For 12 point defects in crystals that contain sulfur, we calculated gap between filled and empty levels and maximum shift of a host atom with PBE, using the unnamed code. The results are given in the following table.

```
crystal    crystal structure                                                      defect  gap between filled and empty levels (eV)  max. shift of a host atom (Å)
MgCd2Te2S              I-4m2                            H interstitial, cell of 31 atoms                                       0.0                          0.875
GeS                        –                         Ge vacancy, sheet, cell of 31 atoms                                       0.3                          0.415
CdHgSeS                 P3m1                                Cd vacancy, cell of 35 atoms                                       0.0                          0.235
ZnHgS2                    Cm                   S vacancy (site 4 of 6), cell of 35 atoms                                       1.1                          0.776
Zr3Te2S                  R32                           Zr interstitial, cell of 25 atoms                                       0.0                          1.350
Sn2SeS3                    –                   S-on-Se antisite, sheet, cell of 36 atoms                                       1.3                          0.033
Cd2SeS                  P3m1                           Se interstitial, cell of 37 atoms                                       0.4                          1.257
NbReMoS6                   –  S vacancy (next to 2 Nb and 1 Re), sheet, cell of 26 atoms                                       0.8                          0.103
Zn2SeS                 P-4m2                         Zn-on-Se antisite, cell of 32 atoms                                       1.2                          0.609
Sn4Se7S                    –           Se vacancy (site 7 of 7), sheet, cell of 35 atoms                                       0.0                          0.357
Ga3InS6                   R3                           In interstitial, cell of 31 atoms                                       0.0                          0.569
GaInS3                   R3c                            S interstitial, cell of 31 atoms                                       0.2                          0.645
```

In this table, the gap between filled and empty levels and the maximum shift of a host atom show no clear relation to each other. At the upper end of the maximum shift of a host atom column stands the Zr interstitial in Zr3Te2S with 1.350 Å. At the lower end stands the S-on-Se antisite in Sn2SeS3 with 0.033 Å.